Here you find 18 films that contain bromine with their band gap, electron affinity and mean nearest-neighbour distance, all calculated with PBEsol using the unnamed code.

```
crystal             crystal structure                     film  band gap (eV)  electron affinity (eV)  mean nearest-neighbour distance (Å)
LiBr(001)                   rock salt                    8.1 Å          4.892                   1.683                                2.642
Ca2BrCl3(11-20)                 P-6m2                   11.8 Å          4.167                   2.120                                2.640
KBrO3(11-20)                        –   12 Å, O at the surface          4.013                   2.518                                1.886
Na3I2Br(11-20)                  P-6m2                    8.6 Å          3.612                   2.591                                2.966
Sr10Br2N5F3(001)                    –  13 Å, Br at the surface          1.106                   2.716                                2.570
LiCuBrCl(11-20)                  P3m1                    7.8 Å          2.391                   2.921                                2.296
RbPb2AsBr2(11-20)               P-6m2                    4.3 Å          1.354                   3.025                                2.945
K2SBr2O5(11-20)                     –   12 Å, S at the surface          3.131                   3.304                                1.946
Na3LiAgBr2Cl3(100)               Imm2                    6.0 Å          1.356                   3.575                                2.662
Mg2BrCl3(11-20)                 P-6m2                    6.5 Å          3.078                   3.603                                2.415
CdBiBrO2(010)                  P2_1/m                    4.2 Å          3.034                   3.647                                2.205
Cs2PtBr4F2(110)                     –    8 Å, F at the surface          1.657                   4.154                                2.467
AgBr(11-20)                  wurtzite                    8.7 Å          1.632                   4.431                                2.587
Cs2TiBr3Cl3(11-20)                R3m                    7.4 Å          1.890                   4.601                                2.649
Cs2PtI2Br4(110)                     –    8 Å, I at the surface          0.889                   4.755                                2.773
CdSbS2Br(010)                    C2/m                    5.9 Å          0.993                   4.757                                2.549
GaAgBrN(11-20)                    R3m                    6.6 Å          0.892                   4.873                                2.115
Rb2SiI5Br(100)                   I4mm                   15.8 Å          0.316                   5.311                                2.833
```

On the whole, band gap falls as electron affinity rises in this table, though not in every case. Not every pair fits. The band gap of CdBiBrO2(010) is larger than that of Sr10Br2N5F3(001) (3.034 eV against 1.106 eV), although the electron affinity of CdBiBrO2(010) is larger (3.647 eV against 2.716 eV). Averaged over the 3 crystals that contain caesium, the electron affinity is 4.503 eV, against 3.405 eV for the rest. The electron affinity ranges from 1.683 eV for LiBr(001) up to 5.311 eV for Rb2SiI5Br(100).